**Crystals with the Heusler structure that contain ruthenium: lattice parameter a and formation energy**

PET-OMat-S calculations in UPET 0.3.1 supply the lattice parameter a and formation energy for the 14 crystals with the Heusler structure that contain ruthenium of this table.

```
crystal,a (Å),formation energy (eV/atom)
Ni2RuPb,6.1522,0.43
Ru2ReSi,6.0633,0.17
NbRuMo2,6.3379,0.10
Ni2RuGe,5.8414,0.09
LiIn2Ru,6.5264,-0.13
MnRu2Ge,6.0012,-0.26
AlGaRu2,6.0319,-0.44
TiNbRu2,6.2671,-0.45
MnRu2Si,5.9058,-0.46
TiTaRu2,6.2540,-0.54
Ti2RuRe,6.1996,-0.56
ZrHfRu2,6.5141,-0.72
TaAlRu2,6.1838,-0.72
TiAlRu2,6.0888,-0.74
```

The lattice parameter a ranges from 5.8414 Å for Ni2RuGe to 6.5264 Å for LiIn2Ru. In this table, the formation energy and the lattice parameter a show no clear relation.